For 11 sheets that contain tellurium, the energy above the bulk, mean nearest-neighbour distance and layer spacing were calculated with r2SCAN+D3(BJ). The calculations were run in VASP, and the results are collected in the table below.

| crystal | form | energy above the bulk (J/m²) | mean nearest-neighbour distance (Å) | layer spacing (Å) |
|---|---|---|---|---|
| WTeS | 2 layers | 0.631 | 2.5226 | 6.7133 |
| Sc2Te2S | 2 layers | 0.344 | 2.7110 | 9.9155 |
| PdPtTeS | 2 layers | 0.780 | 2.4669 | 6.2777 |
| BiTeCl | 3 layers | 0.343 | 2.9677 | 6.3228 |
| AlTe | 2 layers | 0.237 | 2.6033 | 7.8112 |
| NbRhTe2Se2 | 2 layers | 0.439 | 2.5769 | 6.4988 |
| WMoTe2Se2 | 3 layers | 0.467 | 2.6135 | 6.7897 |
| CuTe | 4 layers | 0.438 | 2.5835 | 7.0443 |
| ZrSnTe4 | 2 layers | 0.320 | 2.9102 | 6.8254 |
| PtTe | 2 layers | 0.745 | 2.5978 | 6.7627 |
| HgPbTe2 | 3 layers | 0.286 | 2.8898 | 8.5029 |

In general, the energy above the bulk falls as the mean nearest-neighbour distance rises, though not in every case. BiTeCl and AlTe run against this tendency. BiTeCl has the larger mean nearest-neighbour distance (2.9677 Å against 2.6033 Å), yet its energy above the bulk is higher (0.343 J/m² against 0.237 J/m²).

The tendency is broken once more by WMoTe2Se2 in comparison with CuTe. Of the two, WMoTe2Se2 shows the larger mean nearest-neighbour distance, 2.6135 Å as opposed to 2.5835 Å. Its energy above the bulk of 0.467 J/m² is higher than that of CuTe, which is 0.438 J/m². CuTe and PtTe have nearly the same mean nearest-neighbour distance, at 2.5835 Å and 2.5978 Å. Their energies above the bulk, however, differ clearly: 0.438 J/m² and 0.745 J/m². The mean nearest-neighbour distance ranges from 2.4669 Å for PdPtTeS to 2.9677 Å for BiTeCl.